The gap between filled and empty levels and defect formation energy of point defects in crystals that contain aluminium, as calculated

The following table holds calculated values of the gap between filled and empty levels and defect formation energy for 10 point defects in crystals that contain aluminium. The calculations were done with PBEsol in VASP.

```
crystal     crystal structure                                                                                                defect  gap between filled and empty levels (eV)  defect formation energy (eV)
Al2Ga2Sb3P              P-4m2                                                  Sb vacancy (next to 2 Al and 2 Ga), cell of 31 atoms                                       0.0                          3.02
Al2Ga4SbP5                 Cm                                                             P vacancy (site 4 of 5), cell of 23 atoms                                       0.0                          2.84
Al3InN4                    Cm                                                                      H interstitial, cell of 33 atoms                                       0.0                          2.19
Al3GaBiSb3               Pmm2                                                                   Sb-on-Bi antisite, cell of 32 atoms                                       0.5                         -0.46
Al2GaSb3                 P3m1                                                     Ga-on-Al antisite (site 2 of 2), cell of 24 atoms                                       0.4                          0.00
Al3AsP2                  P3m1  As-on-Al antisite (next to 1 As and 3 P), −1.2% biaxial strain in the (0001) plane, cell of 24 atoms                                       0.0                          2.44
AlGa2Sb3                 P3m1                                                            Sb vacancy (site 2 of 6), cell of 35 atoms                                       0.0                          2.69
Al5Ga2As7                  C2                                                     Ga-on-Al antisite (site 3 of 3), cell of 28 atoms                                       1.3                          0.25
AlIn4As2P3                R3m                                                            P vacancy (next to 4 In), cell of 29 atoms                                       0.0                          2.18
AlGa2InAs4               P3m1                                                  As vacancy (next to 1 Al and 3 Ga), cell of 31 atoms                                       0.0                          3.03
```

Where the defect formation energy is higher, the gap between filled and empty levels is mostly smaller. An exception is seen with the Ga-on-Al antisite in Al5Ga2As7 and the Sb-on-Bi antisite in Al3GaBiSb3: the Ga-on-Al antisite in Al5Ga2As7 has the higher defect formation energy (0.25 eV against -0.46 eV), yet its gap between filled and empty levels (1.3 eV) is larger than that of the Sb-on-Bi antisite in Al3GaBiSb3 (0.5 eV). The energies listed are for neutral defects, where atoms are exchanged with the pure elements.